The table below lists the net spin moment per atom and density of states near the Fermi level of 8 films that contain cobalt, calculated with r2SCAN+rVV10 in VASP. The crystal structures used here had been relaxed beforehand with PBE.

| crystal | crystal structure | film | net moment per atom (μB) | DOS within 0.2 eV of the Fermi level (states/eV per atom) |
|---|---|---|---|---|
| HfCoSi(110) | half-Heusler | 10.2 Å | 0.04 | 0.73 |
| Co3Ir(0001) | P6_3/mmc | 8.2 Å | 1.71 | 0.56 |
| Fe3Co2Ni(010) | Cmmm | 5.8 Å | 2.22 | 0.80 |
| CoPd3(111) | Cu3Au type | 4.5 Å | 0.80 | 1.14 |
| Fe3Co(110) | Fm-3m | 6.0 Å | 2.60 | 0.71 |
| FeCoB2(010) | Amm2 | 7.2 Å | 0.66 | 0.59 |
| Fe4Co(001) | I4/mmm | 7.1 Å | 2.75 | 1.07 |
| CoPd(10-10) | R-3m | 3.9 Å | 1.22 | 0.70 |

- The net spin moment per atom ranges from 0.04 μB for HfCoSi(110) to 2.75 μB for Fe4Co(001).
- The density of states near the Fermi level and the net spin moment per atom appear to vary independently here.
- Fe3Co(110) and CoPd(10-10) have nearly the same density of states near the Fermi level (0.71 states/eV per atom and 0.70 states/eV per atom), but their net spin moment per atom differs clearly: 2.60 μB against 1.22 μB.
- If we split the table into crystals that contain iron and those that do not, the 4 in the first group have a mean net spin moment per atom of 2.06 μB and the rest a mean of 0.94 μB.